Minimum optical phonon frequency, maximum zone-centre phonon frequency without LO shift and density for a set of crystals that contain sulfur

Listed: minimum optical phonon frequency, maximum zone-centre phonon frequency without LO shift and density of 9 crystals that contain sulfur, computed with PBEsol in SIESTA 5.4.2. The mean atomic mass is not a calculated result. It follows from the formula.

```
crystal    structure  mean atomic mass (u)  min. optical phonon at Γ (cm⁻¹)  max. phonon at Γ, no LO shift (cm⁻¹)  density (g/cm³)
CdSnS2        P4/mmm                    74                            53.86                                   205            5.602
GeBi2S4        I-4m2                    88                          -125.84                                   218            6.022
TlAsS2          R-3m                    86                            52.91                                   258            6.300
Na2GePbS4       C2/m                    57                            61.96                                   266            4.370
NaInS2          R-3m                    50                           133.87                                   282            3.974
ScGaSeS2        P2/m                    52                            54.93                                   362            3.955
ScGaCu2S4      I-42m                    46                            59.62                                   372            3.962
CaSnSO2       P4/mmm                    45                          -224.95                                   689            4.408
W2S3O3          Cmmm                    64                           -66.37                                   731            5.661
```

A tendency is seen: as the mean atomic mass rises, the density mostly rises with it. Against this trend, the density of ScGaSeS2 (3.955 g/cm³) is lower than that of CaSnSO2 (4.408 g/cm³), even though the mean atomic mass of ScGaSeS2 (52 u) is higher than that of CaSnSO2 (45 u). Volume per atom: 21.645 Å³ for ScGaSeS2, 16.791 Å³ for CaSnSO2. This accounts for the lower density of ScGaSeS2, even though its atoms are heavier, because density is mean atomic mass divided by volume per atom. At 6.300 g/cm³, the density of TlAsS2 is the highest in the table. The lowest is that of ScGaSeS2, at 3.955 g/cm³.

Any frequency given as negative is imaginary. The presence of such a mode indicates that the structure is unstable in this form.